# Mean nearest-neighbour distance and density of crystals that contain tin

This table contains calculated values of mean nearest-neighbour distance and density for 10 crystals that contain tin. All calculations were done in SevenNet using SevenNet-0.

```
crystal      structure  mean nearest-neighbour distance (Å)  density (g/cm³)
Sn4SeS3          Pm-3m                               2.9523            5.243
MgSnSb2            R3m                               2.8236            4.482
ScMn3Fe3Sn6       P6mm                               2.7393            7.949
ScFe6Sn6        P6/mmm                               2.7319            8.121
Sn2SeS3           Ima2                               2.6287            4.497
SiGe2Sn          P-4m2                               2.5047            4.767
GeSnPbC           P3m1                               2.4741            7.575
Si3Sn               Cm                               2.4192            3.623
BaZrTiSnO6        P4mm                               2.0928            5.586
Si3SnO8           Imm2                               1.8023            5.015
```

No clear relation between the density and the mean nearest-neighbour distance can be seen in this table. Of all crystals in the table, ScFe6Sn6 has the highest density, at 8.121 g/cm³. Si3Sn has the lowest, at 3.623 g/cm³.